This table covers band gaps for 9 crystals that contain aluminium. The numbers come from calculations. They were run in GPAW with HSE06@PBE. Before these calculations, the structures were relaxed. The method for that step was PBEsol. The mean atomic mass is known from the formula alone. The calculations do not produce it.

| crystal | structure | band gap (eV) | mean atomic mass (u) |
|---|---|---|---|
| Al3InSn2O8 | Cm | 2.101 | 40.08 |
| Al2GaP3 | I-4m2 | 2.271 | 36.10 |
| Cs2NaAlH6 | Fm-3m | 3.260 | 32.18 |
| AlGa5N6 | Pm | 3.376 | 38.30 |
| La2LuAlO6 | Pm | 5.001 | 57.58 |
| Al3GaO6 | Pm | 5.101 | 24.67 |
| NaLiAl2Si4O12 | C2 | 7.425 | 19.41 |
| AlBO3 | R-3c | 7.977 | 17.16 |
| RbKAl2F8 | Cmmm | 9.424 | 27.54 |

The top value of the band gap belongs to RbKAl2F8: 9.424 eV. The bottom value belongs to Al3InSn2O8: 2.101 eV. The band gap tends to go against the mean atomic mass. Crystals whose mean atomic mass is higher mostly have a band gap that is smaller.

La2LuAlO6 and Al2GaP3 break this trend. La2LuAlO6 has the higher mean atomic mass of the two, 57.58 u against 36.10 u. Yet its band gap is larger: 5.001 eV against 2.271 eV. Consider the crystals that contain gallium. There are 3 of them. On average their band gap is 3.583 eV, against 5.865 eV for the others.